## Density and volume per atom in a set of crystals of space group Pa-3

For 16 crystals of space group Pa-3 we calculated the density and volume per atom with PBE, using VASP, and the results are collected in the following table. Unlike the other columns, the mean atomic mass is not calculated here but taken from the formula.

```
crystal  mean atomic mass (u)  density (g/cm³)  volume per atom (Å³)
InAs                     94.9            5.826                 27.04
PtBi2                   204.3           12.768                 26.58
ZnSb2                   103.0            6.712                 25.47
PtTe2                   150.1           10.022                 24.87
LiSb2                    83.5            5.715                 24.26
HgS2                     88.2            6.276                 23.35
RhTe2                   119.4            8.551                 23.18
AlAs                     51.0            3.914                 21.61
AgAs2                    85.9            6.730                 21.19
CoSb2                   100.8            8.175                 20.48
CuSe2                    73.8            6.246                 19.63
HfS2O6                   37.6            3.796                 16.46
NiAs2                    69.5            7.113                 16.23
PtP2                     85.7            8.986                 15.83
SnO2                     50.2            7.223                 11.55
IrO2                     74.7           12.417                  9.99
```

The largest volume per atom belongs to InAs (27.04 Å³). The smallest volume per atom belongs to IrO2 (9.99 Å³). Crystals with a larger volume per atom mostly have a higher mean atomic mass as well. Not every pair fits. LiSb2 has a volume per atom of 24.26 Å³ and CoSb2 one of 20.48 Å³, so the volume per atom of LiSb2 is larger, but the mean atomic mass of LiSb2 is lower: 83.5 u, compared with 100.8 u for CoSb2. PBE usually gives volumes slightly larger than measured ones, and so densities that are slightly too low.